Crystals with the Heusler structure: calculated minimum optical phonon frequency, lattice parameter a and maximum zone-centre phonon frequency without LO shift

The minimum optical phonon frequency, lattice parameter a and maximum zone-centre phonon frequency without LO shift of 12 crystals with the Heusler structure are listed in the table below. All values were calculated at the PET-OMat-S level with UPET.

| crystal | min. optical phonon at Γ (cm⁻¹) | a (Å) | max. phonon at Γ, no LO shift (cm⁻¹) |
|---|---|---|---|
| FeCo2Sn | 173.4 | 5.9880 | 221.68 |
| LiRh2As | 170.7 | 5.9296 | 424.53 |
| TiRe2Mo | 170.2 | 6.2510 | 275.47 |
| Ni2RuGe | 140.0 | 5.8414 | 196.75 |
| MnNi2Ge | 138.2 | 5.7838 | 240.60 |
| LiCd2Ru | 128.2 | 6.4957 | 310.33 |
| LiAgPd2 | 116.2 | 6.2843 | 311.72 |
| Cu2AgSn | 112.0 | 6.3654 | 155.92 |
| Al2CoAu | 98.8 | 6.0818 | 276.44 |
| Al2CuAg | 85.8 | 6.2089 | 222.32 |
| CsNa2P | 72.8 | 7.6475 | 138.73 |
| CuHg2Sn | -56.1 | 7.1016 | 75.06 |

On the whole, crystals with a larger lattice parameter a are found to have a lower minimum optical phonon frequency. This tendency does not hold for LiCd2Ru and Al2CuAg. Although LiCd2Ru has the larger lattice parameter a of the two (6.4957 Å against 6.2089 Å), its minimum optical phonon frequency, 128.2 cm⁻¹, is higher than that of Al2CuAg, 85.8 cm⁻¹. The highest minimum optical phonon frequency in the table is found for FeCo2Sn (173.4 cm⁻¹), and the lowest for CuHg2Sn (-56.1 cm⁻¹). Negative entries in the phonon frequency table are to be read as imaginary frequencies. Where they occur, the structure is not stable in this form.